# Calculated work function and density of states near the Fermi level of films with (100) faces

Below are the work function and density of states near the Fermi level of 14 films with (100) faces. All values come from SCAN calculations run in GPAW. Before these calculations, all structures had been relaxed with PBE.

| crystal | crystal structure | film | work function (eV) | DOS within 0.2 eV of the Fermi level (states/eV per atom) |
|---|---|---|---|---|
| CoAuGe2(100) | Pmn2_1 | 7.3 Å | 4.7 | 0.522 |
| Pt5Re2Mo3(100) | – | 11 Å, Re at the surface | 5.5 | 0.709 |
| ZrPtGe2(100) | Pmn2_1 | 8.2 Å | 4.2 | 0.468 |
| Ta5Ge2As3(100) | – | 9 Å, Ge at the surface | 4.8 | 0.599 |
| HfTiN2(100) | P4/nmm | 6.3 Å | 3.5 | 0.515 |
| TiTa2NbSi4(100) | – | 7 Å, Nb at the surface | 4.1 | 0.677 |
| PtMo(100) | – | 11 Å, Mo at the surface | 5.2 | 0.799 |
| TiGa3(100) | I4/mmm | 7.6 Å | 4.5 | 0.692 |
| Ta5Si2As3(100) | – | 9 Å, Si at the surface | 4.7 | 0.621 |
| Ta5As3P2(100) | – | 9 Å, P at the surface | 4.8 | 0.536 |
| NaAlGe(100) | P4/nmm | 10.5 Å | 3.6 | 0.174 |
| Al2NiPt(100) | Pmn2_1 | 8.3 Å | 4.9 | 0.432 |
| TiCu(100) | – | 8 Å, Cu at the surface | 3.6 | 0.866 |
| TaV(100) | Cmmm | 9.6 Å | 3.8 | 1.027 |

The density of states near the Fermi level is highest for TaV(100) (1.027 states/eV per atom) and lowest for NaAlGe(100) (0.174 states/eV per atom). Here the work function shows no consistent relation to the density of states near the Fermi level. Splitting the table gives a mean density of states near the Fermi level of 0.441 states/eV per atom for the 4 crystals that contain germanium and 0.687 states/eV per atom for all others.